## Calculated band gap, mean nearest-neighbour distance, surface energy and work function of films with (11-20) faces that contain antimony

Using VASP 6.6.1 with r2SCAN, we obtained the band gap, mean nearest-neighbour distance, surface energy and work function of 7 films with (11-20) faces that contain antimony, listed below.

| crystal | crystal structure | film | band gap (eV) | mean nearest-neighbour distance (Å) | surface energy (J/m²) | work function (eV) |
|---|---|---|---|---|---|---|
| SrHfSb2(11-20) | R-3m | 6.3 Å | 0.0 | 2.9555 | 0.900 | 3.67 |
| NiCuSb2(11-20) | P-3m1 | 14.2 Å | 0.0 | 2.5383 | 0.855 | 4.65 |
| B5Sb2AsP2(11-20) | R3m | 5.2 Å | 0.0 | 1.9951 | 1.317 | 5.38 |
| AlBSb2(11-20) | R3m | 6.0 Å | 0.0 | 2.2564 | 0.480 | 4.11 |
| NiSb(11-20) | NiAs type | 7.8 Å | 0.0 | 2.5126 | 1.030 | 4.81 |
| SbAs(11-20) | R3m | 18.3 Å | 0.0 | 2.6473 | 0.588 | 4.68 |
| B3SbAs2(11-20) | P3m1 | 5.2 Å | 0.0 | 2.0764 | 1.360 | 5.35 |

Crystals with a higher surface energy tend to have a larger work function as well. SrHfSb2(11-20) and SbAs(11-20) go against this trend: SrHfSb2(11-20) has the higher surface energy of the two (0.900 J/m² against 0.588 J/m²), yet its work function is smaller (3.67 eV against 4.68 eV). B3SbAs2(11-20) shows the highest surface energy in the table, at 1.360 J/m², while AlBSb2(11-20) shows the lowest, at 0.480 J/m².